Calculated minimum optical phonon frequency and lattice parameter a of crystals of the Cu3Au type

Listed below are 9 crystals of the Cu3Au type, each with its minimum optical phonon frequency and lattice parameter a as calculated with SevenNet-l3i5 in SevenNet 0.13.0.

\begin{tabular}{lrr}
\hline
crystal & min. optical phonon at Γ (cm⁻¹) & a (Å) \\
\hline
ZnCu3 & 158 & 3.6683 \\
ZnPt3 & 94 & 3.9359 \\
HfRh3 & 94 & 3.9534 \\
ZnAl3 & 82 & 4.0184 \\
ZnAg3 & 79 & 4.0976 \\
ZnCd3 & 55 & 4.3712 \\
YIn3 & 60 & 4.6540 \\
YSn3 & 40 & 4.7255 \\
SrSn3 & -39 & 4.8680 \\
\hline
\end{tabular}

As a rule, the minimum optical phonon frequency tends to be lower where the lattice parameter a is larger. One exception is YIn3: its lattice parameter a is larger than that of ZnCd3 (4.6540 Å against 4.3712 Å), yet its minimum optical phonon frequency, 60 cm⁻¹, is higher than that of ZnCd3, 55 cm⁻¹. With 4.8680 Å, SrSn3 has the largest lattice parameter a in the table, and ZnCu3 has the smallest, at 3.6683 Å. In the table of phonon frequencies, negative entries stand for imaginary frequencies, and an imaginary frequency indicates that the structure is not stable in this form.